# Results for crystals that contain germanium: effective hole mass and band gap

The following table gives the effective hole mass and band gap of 16 crystals that contain germanium. Every value in it was calculated with GLLB-SC in GPAW 26.7.0. The geometries used here come from an earlier relaxation with PBEsol, which is a different method. I should add that calculations of this kind cannot show whether every crystal here can be made. Some exist only on paper.

```
crystal       structure  hole mass (mₑ)  band gap (eV)
SiGeO4           C222_1             2.6            7.7
Si3GeO8            P2/m             1.6            6.4
GeSnF4           C222_1             1.6            5.5
CdGePbS4            I-4             1.0            3.4
SiGeSn2Se4S4         C2             0.8            3.0
GeSnO4           Pmn2_1             1.8            2.9
Si3GeSn2N8          R3m             1.6            2.8
Si5GeC6              Cm             0.6            2.5
SiGe5Sn3C9         P31m             0.3            2.2
CdGeP2            I-42d             0.2            1.6
Si5Ge7               Cm             0.1            0.9
Si4GeSn          C222_1             0.2            0.8
CdGePbTe4           I-4             0.6            0.6
Si7Ge8Sn          P-4m2             0.2            0.6
Ge5Te2Se2S           Cm             0.1            0.5
GeSnTeS             R3m             0.1            0.4
```

Where the band gap is larger, the effective hole mass is mostly larger as well. I would point to CdGeP2 and CdGePbTe4 as a case that goes against this. Although CdGeP2 has the larger band gap (1.6 eV, compared with 0.6 eV), its effective hole mass (0.2 mₑ) is smaller than that of CdGePbTe4 (0.6 mₑ). The band gap ranges from 0.4 eV for GeSnTeS up to 7.7 eV for SiGeO4. If I average the band gap over the 3 crystals that contain oxygen, I get 5.7 eV. For the rest the mean is 1.9 eV.